### Table of crystals that contain strontium with bulk modulus and Young's modulus

I computed bulk modulus and Young's modulus for 15 crystals that contain strontium with PBEsol, using VASP. The results are in the table.

```
crystal	bulk modulus (GPa)	Young's modulus (GPa)
BaSrHfSnO6 (P4_2/mmc)	165	250.62
SrHf2PbO6 (P4/mmm)	178	249.67
Sr2NiMoO6 (Fm-3m)	159	199.66
Sr2ZnTeO6 (Fm-3m)	140	184.08
Ba2SrSO6 (Fm-3m)	126	165.05
BaSr2O3 (Cmcm)	85	104.81
Sr2PtSO6 (C2/m)	70	89.41
SrGa2 (P6/mmm)	47	82.77
SrAl2 (P6/mmm)	35	64.18
SrIn2 (P6/mmm)	36	58.22
SrCrO4 (I4_1/amd)	66	57.35
Sr2Sn (Pnma)	25	36.99
BaSrC4S4N4 (C2)	22	27.89
SrLa (WC type)	21	25.75
Ba3Sr (Fm-3m)	10	15.34
```

The bulk modulus ranges from 10 GPa for Ba3Sr to 178 GPa for SrHf2PbO6. Crystals with a higher Young's modulus mostly have a higher bulk modulus too.

SrAl2 and SrCrO4 go against this. SrAl2 has the higher Young's modulus (64.18 GPa against 57.35 GPa), yet its bulk modulus is lower: 35 GPa against 66 GPa. Mean bulk modulus: 124 GPa for the 8 crystals that contain oxygen, 28 GPa for the rest. In the series SrAl2 35 GPa, SrGa2 47 GPa, SrIn2 36 GPa, one element steps down its group, but the bulk modulus does not move in one direction.